The table lists mean nearest-neighbour distance, minimum direct gap, electron affinity and ionisation energy for 8 films with (001) faces. All values were calculated with PBEsol in Quantum ESPRESSO.

```
crystal        crystal structure                     film  mean nearest-neighbour distance (Å)  minimum direct gap (eV)  electron affinity (eV)  ionisation energy (eV)
ZnWO4(001)                     –    7 Å, O at the surface                                 1.85                    2.228                    5.43                     7.6
TiO2(001)                      –   14 Å, O at the surface                                 1.83                    2.787                    3.99                     6.6
LiNbO3(001)                 C2/c                   19.6 Å                                 1.90                    2.773                    3.50                     6.3
BaWO4(001)                I4_1/a                   12.5 Å                                 1.94                    4.593                    2.35                     6.9
Sr2Cd3O5(001)                  –  12 Å, Sr at the surface                                 2.35                    0.874                    2.34                     2.9
NaMgF3(001)                 Pnma                    5.3 Å                                 2.00                    5.655                    2.08                     7.7
CaCl2(001)                     –  10 Å, Ca at the surface                                 2.64                    5.116                    1.72                     6.8
LiCl(001)              rock salt                   10.3 Å                                 2.46                    5.964                    1.15                     7.1
```

The largest electron affinity belongs to ZnWO4(001). The smallest belongs to LiCl(001). As a tendency, a larger mean nearest-neighbour distance goes with a smaller electron affinity. One exception involves ZnWO4(001) and TiO2(001). Of the two, ZnWO4(001) has the larger mean nearest-neighbour distance, 1.85 Å to 1.83 Å. Its electron affinity, at 5.43 eV, is larger than the 3.99 eV of TiO2(001). For the 5 crystals that contain oxygen, the mean electron affinity is 3.52 eV. For the rest it is 1.65 eV.